## Crystals of three elements: effective electron mass, effective hole mass and minimum direct gap

The table covers 8 crystals of three elements. Their effective electron mass, effective hole mass and minimum direct gap were not measured but calculated, using PBEsol as implemented in PySCF. Before these calculations, all structures were relaxed with PBE. The mean atomic mass was worked out from the formula and was not part of the computed results.

```
crystal   structure  mean atomic mass (u)  electron mass (mₑ)  hole mass (mₑ)  minimum direct gap (eV)
BaCd2P2       P-3m1                    85               0.063            0.13                      0.5
La2Se2S       P-6m2                    94               0.676            0.35                      1.3
B4PN3         P-43m                    15               0.387            0.42                      1.6
InP2N3           Cm                    36               0.269            0.61                      0.5
K2AgBi         Cmcm                    99               0.164            1.28                      0.9
KSbSe2         P2/c                    80               0.368            1.31                      1.1
CsNbO3          R3m                    55               1.515            2.25                      3.7
Hf3Si3N8        P-6                    52               0.509            3.12                      2.3
```

The effective electron mass was largest for CsNbO3 and smallest for BaCd2P2, with values of 1.515 mₑ and 0.063 mₑ. In most pairs of crystals, the one with the larger effective electron mass also had the larger minimum direct gap. La2Se2S and B4PN3 did not fit this. The effective electron mass of La2Se2S was larger (0.676 mₑ against 0.387 mₑ), but its minimum direct gap, 1.3 eV, was smaller than the 1.6 eV of B4PN3. Of the crystals in the table, 3 contain phosphorus. Their mean effective electron mass was 0.240 mₑ, against 0.646 mₑ for the others.